The data set covers 19 crystals that contain zirconium. Their volume per atom and density are computed values, from rev-vdW-DF2 calculations run in VASP. The column giving mean atomic mass is obtained from each formula and is not an outcome of the calculations.

| crystal | structure | volume per atom (Å³) | mean atomic mass (u) | density (g/cm³) |
|---|---|---|---|---|
| ZrN | NiAs type | 12.00 | 53 | 7.28 |
| ZrWO5 | Pmc2_1 | 16.49 | 51 | 5.11 |
| Zr3Ta3Ge2C4 | P3m1 | 17.52 | 84 | 7.98 |
| Zr2WSnS8 | P3m1 | 21.25 | 62 | 4.83 |
| ZrReTe2S2 | P-6m2 | 22.66 | 99 | 7.29 |
| ZrMoSe4 | P-6m2 | 22.68 | 84 | 6.14 |
| ZrSnS4 | P3m1 | 22.89 | 56 | 4.09 |
| ZrHfTi2Se8 | P3m1 | 23.17 | 83 | 5.96 |
| ZrTeS2 | Pm | 23.40 | 71 | 5.02 |
| ZrGeSn2Se4S4 | P3m1 | 23.71 | 70 | 4.93 |
| ZrWSnSe6 | P3m1 | 23.80 | 96 | 6.73 |
| ZrHfSe3S | C2/m | 24.32 | 90 | 6.13 |
| ZrSn3Se8 | Cm | 26.19 | 90 | 5.70 |
| ZrWTe3Se | P3m1 | 26.52 | 123 | 7.69 |
| ZrPdTe4 | P2/m | 27.57 | 118 | 7.11 |
| ZrTiTe4 | P-3m1 | 28.00 | 108 | 6.42 |
| Zr2Te3S | P-3m1 | 28.09 | 100 | 5.89 |
| Zr2WSnTe8 | P3m1 | 29.08 | 125 | 7.16 |
| ZrI4 | P2/c | 40.39 | 120 | 4.92 |

- The largest volume per atom in the table belongs to ZrI4 (40.39 Å³), and the smallest to ZrN (12.00 Å³).
- There is a broad tendency for a larger volume per atom to go with a higher mean atomic mass.
- One counter-example is ZrGeSn2Se4S4, whose volume per atom of 23.71 Å³ is larger than the 22.66 Å³ of ZrReTe2S2. Even so, its mean atomic mass is lower, at 70 u compared with 99 u.
- ZrSnS4 and Zr3Ta3Ge2C4 also run against the trend. At 22.89 Å³, the volume per atom of ZrSnS4 is larger than that of Zr3Ta3Ge2C4, which is 17.52 Å³. Even so, ZrSnS4 has the lower mean atomic mass: 56 u, compared with 84 u for Zr3Ta3Ge2C4.